Computed lattice parameter b, minimum direct gap and lattice parameter c of crystals of space group Pnc2

Each row of the table is one of 6 crystals of space group Pnc2, and the columns give the lattice parameter b, minimum direct gap and lattice parameter c. All values come from calculations with PBE, run in GPAW.

| crystal | b (Å) | minimum direct gap (eV) | c (Å) |
|---|---|---|---|
| HfSnO4 | 4.897 | 2.84 | 5.774 |
| HfGeO4 | 4.814 | 2.92 | 5.478 |
| HfTiO4 | 4.789 | 3.12 | 5.733 |
| GeSnO4 | 4.604 | 1.12 | 5.610 |
| TiGeO4 | 4.518 | 2.60 | 5.443 |
| SiGeO4 | 4.254 | 2.82 | 5.254 |

The largest lattice parameter c in the table belongs to HfSnO4, at 5.774 Å. The smallest belongs to SiGeO4, at 5.254 Å. Crystals with a larger lattice parameter b mostly have a larger lattice parameter c as well, though not in every case. Not every pair follows the trend. HfGeO4, whose lattice parameter b is larger than that of HfTiO4 (4.814 Å versus 4.789 Å), has a lattice parameter c of 5.478 Å, which is smaller than the 5.733 Å found for HfTiO4. If the table is split into the 3 crystals that contain hafnium and the rest, the mean lattice parameter c is 5.662 Å for the first group and 5.436 Å for the second.